The table lists the band gaps of 8 crystals of space group Pm that contain sulfur, which we calculate with PBE in the unnamed plane-wave code. Unlike the other columns, the mean atomic mass results from the formula alone.

```
crystal  band gap (eV)  mean atomic mass (u)
Al3S4I             1.2                 42.01
Zr2BeS4            0.0                 45.67
MoS2               1.4                 53.36
BeSn2S3            0.7                 57.10
MgPtS3             0.0                 63.11
BaS                2.0                 84.70
Sn4Se3S            0.9                 92.98
PbS                0.9                119.63
```

In this table the band gap and the mean atomic mass show no clear relation.